**Effective electron mass, mean nearest-neighbour distance and density of crystals of space group Amm2**

We calculated the effective electron mass, mean nearest-neighbour distance and density of 13 crystals of space group Amm2 with r2SCAN in VASP. The results are collected in the table below. The column with the mean atomic mass was not calculated. It is obtained from the formula of each crystal.

| crystal | mean atomic mass (u) | electron mass (mₑ) | mean nearest-neighbour distance (Å) | density (g/cm³) |
|---|---|---|---|---|
| Sr2HfTiO6 | 49.8 | 1.907 | 2.09 | 6.331 |
| PbTiO3 | 60.6 | 0.896 | 1.99 | 8.004 |
| CaTiO3 | 27.2 | 0.720 | 1.99 | 3.892 |
| K3Ta2NbB2O12 | 39.3 | 0.650 | 1.84 | 4.959 |
| Ba3SrHf2O8 | 70.3 | 0.549 | 2.23 | 7.186 |
| Sc5GaN6 | 31.5 | 0.523 | 2.09 | 4.001 |
| Hf4ZnCdO10 | 65.7 | 0.503 | 2.02 | 7.935 |
| ZrSiGe2O6 | 36.1 | 0.482 | 1.81 | 4.699 |
| Si3SnC4 | 31.4 | 0.290 | 1.91 | 4.454 |
| ZnSnO3 | 46.4 | 0.262 | 1.97 | 4.622 |
| AlIn3O4 | 54.4 | 0.221 | 2.01 | 5.382 |
| Sc2AlIn3N6 | 45.4 | 0.203 | 2.17 | 6.469 |
| AlGa3SbAs3 | 72.8 | 0.098 | 2.48 | 4.986 |

The density is highest for PbTiO3, at 8.004 g/cm³, and lowest for CaTiO3, at 3.892 g/cm³. In general, the density is higher where the mean atomic mass is higher, although there are exceptions.

Compare AlGa3SbAs3 and PbTiO3. AlGa3SbAs3 has the higher mean atomic mass, 72.8 u against 60.6 u. Its density, however, is lower: 4.986 g/cm³ against 8.004 g/cm³. A larger volume per atom accounts for the lower density of AlGa3SbAs3. Each atom of AlGa3SbAs3 occupies 24.259 Å³, while each atom of PbTiO3 occupies 12.576 Å³. Density is mean atomic mass over volume per atom, so AlGa3SbAs3 ends up less dense than PbTiO3 despite its heavier atoms. Likewise, ZnSnO3 does not follow the tendency when set against K3Ta2NbB2O12. With 46.4 u, ZnSnO3 has the higher mean atomic mass, while K3Ta2NbB2O12 has 39.3 u. The density of ZnSnO3, however, is lower: 4.622 g/cm³, where K3Ta2NbB2O12 has 4.959 g/cm³. ZnSnO3 is less dense than K3Ta2NbB2O12 even though its atoms are heavier. The reason is that its atoms take up more room: the volume per atom is 16.675 Å³ for ZnSnO3 and 13.155 Å³ for K3Ta2NbB2O12. Density is the mean atomic mass divided by the volume per atom, so the larger volume outweighs the heavier atoms. For the 3 crystals that contain hafnium, the mean density is 7.151 g/cm³, compared with 5.147 g/cm³ for the others.